The table below lists the formation energy, volume per atom and density of 15 crystals of space group Cm that contain arsenic. All values were calculated with SevenNet-l3i5 in SevenNet.

| crystal | formation energy (eV/atom) | volume per atom (Å³) | density (g/cm³) |
|---|---|---|---|
| Al2In4As3N3 | −0.1094 | 19.813 | 5.4 |
| In3Sb2As | −0.1490 | 34.217 | 5.4 |
| In3SbAs2 | −0.1873 | 31.843 | 5.4 |
| Ga3SbAs2 | −0.2592 | 25.635 | 5.2 |
| Ga2InAs3 | −0.3012 | 25.699 | 5.2 |
| Ga3InSb2AsP | −0.2150 | 27.159 | 5.1 |
| AlGaIn4As5P | −0.2962 | 27.050 | 4.9 |
| Al2Ga2InSbAs4 | −0.3224 | 26.156 | 4.6 |
| AlGa2In2As3P2 | −0.3498 | 24.611 | 4.6 |
| Al2Ga2InAs5 | −0.3827 | 24.863 | 4.6 |
| Al2GaSb2As | −0.2302 | 27.996 | 4.4 |
| AlGa2As2P | −0.4347 | 22.619 | 4.2 |
| GaAl3As4 | −0.4569 | 23.649 | 4.0 |
| Al3SbAs2 | −0.3603 | 26.063 | 3.7 |
| Al2GaAsP2 | −0.5325 | 21.624 | 3.3 |

For Al3SbAs2 3.7 g/cm³, Ga3SbAs2 5.2 g/cm³, In3SbAs2 5.4 g/cm³, where one element moves down its group and the rest is unchanged, the density increases with each step. The density and the formation energy tend to go together in this table: a higher density usually comes with a higher formation energy.

The trend does not hold for Ga2InAs3 and Al2GaSb2As. The density is 5.2 g/cm³ for Ga2InAs3 and 4.4 g/cm³ for Al2GaSb2As, while the formation energy is −0.3012 eV/atom and −0.2302 eV/atom respectively, so the formation energy of Ga2InAs3 is lower. The 10 crystals that contain aluminium have a mean density of 4.4 g/cm³, compared with 5.3 g/cm³ for the others.